Calculated formation energies for crystals of space group Cm that contain arsenic

With PBE in CP2K, we calculate the formation energies of 16 crystals of space group Cm that contain arsenic and list them below. Unlike the other columns, the mean atomic mass is not a calculated result but follows from the formula.

```
crystal        formation energy (eV/atom)  mean atomic mass (u)
In4As3P                            -0.231                  89.4
Bi5SbAs6                            0.059                 134.7
Al4SbAs3                           -0.406                  56.8
In4SbAs3                           -0.209                 100.7
AlGaIn4AsP5                        -0.290                  65.5
Ga4SbAs3                           -0.295                  78.2
Sr4LiGaAs4                         -0.994                  72.7
Al3Sb3As4P2                        -0.158                  67.3
AlIn4Sb2As3                        -0.218                  95.5
Al3Ga2Sb2As2P                      -0.325                  64.5
Al2Ga2AsP3                         -0.517                  45.2
Nb3As3IBr2                         -0.347                  87.8
Al4SbAs2P                          -0.428                  51.3
Al6Sb3AsP2                         -0.352                  55.3
AlIn2As2P                          -0.343                  72.9
Ga5InAs6                           -0.324                  76.1
```

Where the formation energy is higher, the mean atomic mass tends to be higher too. AlGaIn4AsP5 and Nb3As3IBr2 break the tendency. The formation energy is higher for AlGaIn4AsP5 (-0.290 eV/atom, against -0.347 eV/atom), while the mean atomic mass is lower for AlGaIn4AsP5 (65.5 u, against 87.8 u). The trend fails for Al3Sb3As4P2 and Ga4SbAs3 too. Here Al3Sb3As4P2 carries the higher formation energy (-0.158 eV/atom against -0.295 eV/atom), while the mean atomic mass of Al3Sb3As4P2, 67.3 u, is lower than the 78.2 u of Ga4SbAs3.